## Crystals of space group P2_1/m: computed formation energy and mean nearest-neighbour distance

We calculate the formation energy and mean nearest-neighbour distance of 18 crystals of space group P2_1/m with PET-MAD-S 1.6+D3(BJ), using UPET 0.3.1, and collect the results in the table below. Unlike the other columns, the mean atomic mass results from the formula alone.

```
crystal    mean atomic mass (u)  formation energy (eV/atom)  mean nearest-neighbour distance (Å)
BiSbTe3                  142.71                     -0.2236                                 3.00
In2SeS                    85.17                     -0.6946                                 2.60
Mo2SeS3                   61.18                     -0.9899                                 2.42
MgHgI4                   122.08                     -1.0038                                 2.76
GeSn2N4                   52.30                      0.0579                                 1.92
HfTiN2Cl2                 54.21                     -2.0069                                 2.19
HfS2                      80.87                     -1.8482                                 2.56
Mo2TeS3                   69.28                     -0.8486                                 2.45
MgCdI4                   107.39                     -1.1748                                 2.75
SnSeS                     76.58                     -0.5138                                 2.62
InB3P2N2                  29.65                     -0.0553                                 1.72
ZrHfSe4                   97.60                     -1.5033                                 2.67
W2TeSe3                  122.03                     -0.4734                                 2.56
Mo2TeSe2S                 84.92                     -0.7064                                 2.49
Sb2SeSI2                 101.39                     -0.5111                                 2.74
W2SeS3                    90.47                     -0.9132                                 2.42
SnH9C3Cl                  14.23                     -0.2329                                 1.26
SiH9C3Cl                   7.76                     -0.3566                                 1.22
```

The mean nearest-neighbour distance is largest for BiSbTe3, at 3.00 Å, and smallest for SiH9C3Cl, at 1.22 Å. The mean atomic mass and the mean nearest-neighbour distance tend to move together: where the mean atomic mass is higher, the mean nearest-neighbour distance is usually larger too. W2SeS3 departs from this tendency. Its mean atomic mass is higher than that of SnSeS (90.47 u against 76.58 u), but its mean nearest-neighbour distance is smaller (2.42 Å against 2.62 Å).